# Crystals that contain tellurium, calculated density and onset of strong absorption

Below are the density and onset of strong absorption of 16 crystals that contain tellurium, as calculated using r2SCAN in VASP. The mean atomic mass column comes from the formula alone and involves no calculation.

```
crystal        structure  mean atomic mass (u)  density (g/cm³)  onset of absorption above 10 per μm (eV)
Zn3Cd2TeS4           R3m                    68              4.8                                       3.0
Bi2TeO6             Cmce                    71              8.8                                       3.4
Mg2Zn3TeS4           R3m                    50              3.7                                       3.9
CdCu2SiTe4           I-4                    97              5.7                                       1.5
AlGaTeS2            Pmm2                    58              3.7                                       3.0
Ge3Te2Se          I4/mmm                    92              6.1                                       0.6
PbTe           NiAs type                   167              7.8                                       1.8
Al2TeSeS              Cc                    59              3.6                                       3.3
AlGa3Te2Se2S2         P1                    71              4.3                                       2.9
SnTe           rock salt                   123              6.3                                       0.7
CdCu2SiTe4         I-42m                    97              5.8                                       1.7
Ga2TeSeS              Cc                    76              4.6                                       2.9
In2Te3            I4_1md                   122              4.8                                       2.5
CdTe              P3_121                   120              6.3                                       2.4
AlGaTeS2            Imm2                    58              3.7                                       3.0
Al2Te3            I4_1md                    87              4.0                                       3.2
```

The data suggest that the mean atomic mass is generally lower for crystals with a higher onset of strong absorption. This does not hold for every pair. Bi2TeO6 has the higher onset of strong absorption (3.4 eV against 3.0 eV for AlGaTeS2 (Pmm2)), yet its mean atomic mass is higher: 71 u against 58 u. PbTe and Ge3Te2Se are a further exception: PbTe has the higher onset of strong absorption (1.8 eV against 0.6 eV), yet its mean atomic mass, at 167 u, is higher than that of Ge3Te2Se at 92 u. The 7 crystals that contain sulfur have a mean onset of strong absorption of 3.1 eV, against 2.0 eV for the remainder.